### Formation energies of crystals that contain tellurium from calculation

For 10 crystals that contain tellurium, the formation energies given in the table were obtained from OFR2 calculations performed with VASP 6.6.1. The mean atomic mass given in the table follows from the composition alone and does not depend on the calculations.

| crystal | structure | formation energy (eV/atom) | mean atomic mass (u) |
|---|---|---|---|
| CuAgHgSiTe4 | I-4 | -0.11 | 113.81 |
| ZrTe | WC type | -1.02 | 109.41 |
| MgZn5Te6 | P-31m | -0.29 | 93.07 |
| BeTe | NiAs type | 0.05 | 68.31 |
| CdAu2SnTe4 | I-42m | -0.16 | 141.93 |
| BiTe | zinc blende | 0.26 | 168.29 |
| YTe | WC type | -1.43 | 108.25 |
| Mg5ZnTe6 | P-31m | -0.78 | 79.38 |
| ZrTe | NiAs type | -0.95 | 109.41 |
| LuTe | WC type | -1.21 | 151.28 |

The highest formation energy in the table is found for BiTe, at 0.26 eV/atom, and the lowest for YTe, at -1.43 eV/atom. The data do not reveal a clear dependence of the mean atomic mass on the formation energy.